### Calculated mean nearest-neighbour distance and formation energy of crystals that contain sulfur

Calculations with SevenNet-0, performed in SevenNet 0.13.0, provide the mean nearest-neighbour distance and formation energy of the 9 crystals that contain sulfur tabulated below. Do not count the mean atomic mass among the results. You can work it out from the formula.

| crystal | mean nearest-neighbour distance (Å) | mean atomic mass (u) | formation energy (eV/atom) |
|---|---|---|---|
| ZrHf3S8 (Amm2) | 2.556 | 74 | -1.390 |
| NiCu2S3 (P-6m2) | 2.202 | 47 | -0.193 |
| Ga2Cu2Se3S (I4/mmm) | 2.592 | 67 | -0.214 |
| ZnCd2TeS2 (Imm2) | 2.543 | 80 | -0.584 |
| NbSO (Cmmm) | 2.196 | 47 | -1.683 |
| Ag2GeS3 (Cmc2_1) | 2.338 | 64 | -0.235 |
| NbSbS4 (Cmmm) | 2.492 | 57 | -0.462 |
| InCuSeS (I2_12_12_1) | 2.407 | 72 | -0.466 |
| LuAsS4 (I4_1/amd) | 2.303 | 63 | -0.747 |

There is a trend here. As the mean atomic mass goes up, the mean nearest-neighbour distance tends to go up too. Expect some exceptions. The trend does not hold for every pair. Compare ZnCd2TeS2 with Ga2Cu2Se3S. The mean atomic mass of ZnCd2TeS2 is 80 u, that of Ga2Cu2Se3S is 67 u. But the mean nearest-neighbour distance of ZnCd2TeS2 is smaller, at 2.543 Å against 2.592 Å.

We see the same kind of exception for Ag2GeS3 and NbSbS4. The mean atomic mass is higher for Ag2GeS3 (64 u) than for NbSbS4 (57 u). The mean nearest-neighbour distance does not follow. It is smaller for Ag2GeS3 (2.338 Å) than for NbSbS4 (2.492 Å). Start with the extremes. Ga2Cu2Se3S has the largest mean nearest-neighbour distance in the table, at 2.592 Å. NbSO has the smallest, at 2.196 Å.